## Outward shift of the neighbours, defect formation energy, maximum shift of a host atom and density of states near the Fermi level across point defects in crystals that contain aluminium, computed values

The table below lists the outward shift of the neighbours, defect formation energy, maximum shift of a host atom and density of states near the Fermi level of 9 point defects in crystals that contain aluminium, all calculated with r2SCAN in the unnamed code.

```
crystal      crystal structure                                                                      defect  mean outward shift of neighbours (Å)  defect formation energy (eV)  max. shift of a host atom (Å)  DOS within 0.4 eV of the Fermi level (states/eV per atom)
TiTaAl2                 P4/mmm                                                Ta vacancy, cell of 31 atoms                                   0.0                           1.5                           0.02                                                      0.582
Ti4Al5Ag                P4/mmm                                  Al vacancy (site 1 of 3), cell of 39 atoms                                   0.0                           3.0                           0.07                                                      0.663
AlNi                      R-3m                                         Ni-on-Al antisite, cell of 32 atoms                                   0.0                          -0.3                           0.09                                                      0.524
Sr2AlGa3Au4              P-4m2                           Ga-on-Au antisite (site 1 of 3), cell of 30 atoms                                   0.0                           0.2                           0.10                                                      0.405
AlCu                      C2/m                 Cu-on-Al antisite (next to 5 Al and 6 Cu), cell of 30 atoms                                   0.0                           1.0                           0.13                                                      0.204
ScAl2GaP4               P4/mmm  Ga-on-Sc antisite, +3% biaxial strain in the (001) plane, cell of 32 atoms                                  -0.1                           3.4                           0.14                                                      0.265
MgAl2Cu                   Cmcm                                                Al vacancy, cell of 31 atoms                                   0.0                           1.8                           0.17                                                      0.288
AlMoB                     Cmcm                                                Al vacancy, cell of 29 atoms                                  -0.1                           1.6                           0.23                                                      0.235
Al2Ga4PN5                 P3m1                                  Al vacancy (next to 1 N), cell of 35 atoms                                   0.1                           0.6                           0.66                                                      0.051
```

The maximum shift of a host atom and the density of states near the Fermi level broadly run against each other here. Where the maximum shift of a host atom is larger, the density of states near the Fermi level is mostly lower. The tendency does not hold for the Al vacancy in MgAl2Cu and the Cu-on-Al antisite in AlCu. The maximum shift of a host atom of the Al vacancy in MgAl2Cu is larger, 0.17 Å compared with 0.13 Å, but its density of states near the Fermi level, 0.288 states/eV per atom, is higher than that of the Cu-on-Al antisite in AlCu, 0.204 states/eV per atom. Among these crystals, the Al vacancy in Al2Ga4PN5 has the lowest density of states near the Fermi level, 0.051 states/eV per atom, while the Al vacancy in Ti4Al5Ag has the highest density of states near the Fermi level, 0.663 states/eV per atom.

All defects here carry no charge. Their energies are given for atoms exchanged with the pure elements.